This table covers mean nearest-neighbour distance and density for 11 crystals of three elements. The numbers come from calculations. They were run in MACE 0.3.16 with MACE-MPA-0.

| crystal | mean nearest-neighbour distance (Å) | density (g/cm³) |
|---|---|---|
| Mg3SeS2 (Cm) | 2.491 | 2.44 |
| Mg2P2O7 (C2/m) | 1.635 | 3.05 |
| TaNF (Cmmm) | 2.060 | 9.22 |
| SnSeS (I2_12_12_1) | 2.481 | 4.10 |
| Hg2PCl (R3m) | 2.583 | 6.61 |
| K6BiAs (P4/mmm) | 3.613 | 2.91 |
| Y2Al3N5 (I4/mmm) | 1.991 | 4.67 |
| CuSbTe2 (R-3m) | 2.901 | 7.03 |
| CoNiPt2 (Cmmm) | 2.656 | 15.61 |
| NiMoSi2 (P4/mmm) | 2.547 | 6.92 |
| SrRuSe3 (Imma) | 2.633 | 6.14 |

Sort the crystals by density. The mean nearest-neighbour distance then shows no clear order.